# Ionisation energy, minimum direct gap and electron affinity of films with (11-20) faces

6 films with (11-20) faces with their ionisation energy, minimum direct gap and electron affinity, calculated with PBEsol in SIESTA 5.4.2. Structures were relaxed beforehand with PBE.

```
crystal	crystal structure	film	ionisation energy (eV)	minimum direct gap (eV)	electron affinity (eV)
AlGaAsN(11-20)	P3m1	3.6 Å	5.442	2.2	3.198
AlGa2As3(11-20)	P3m1	8.1 Å	5.094	1.4	3.968
BN(11-20)	wurtzite	3.8 Å	6.267	2.6	4.172
Al2PN(11-20)	R3m	5.2 Å	5.136	0.7	4.424
CsKPtBr3Cl3(11-20)	R3m	7.5 Å	6.479	1.7	4.742
BeGeAs2(11-20)	R3m	9.7 Å	5.066	0.2	4.836
```

- On the whole, the larger the minimum direct gap, the higher the ionisation energy.
- AlGaAsN(11-20) and CsKPtBr3Cl3(11-20) go against this. AlGaAsN(11-20) has the larger minimum direct gap (2.2 eV against 1.7 eV) but a lower ionisation energy (5.442 eV against 6.479 eV).
- Minimum direct gap is largest for BN(11-20) (2.6 eV) and smallest for BeGeAs2(11-20) (0.2 eV).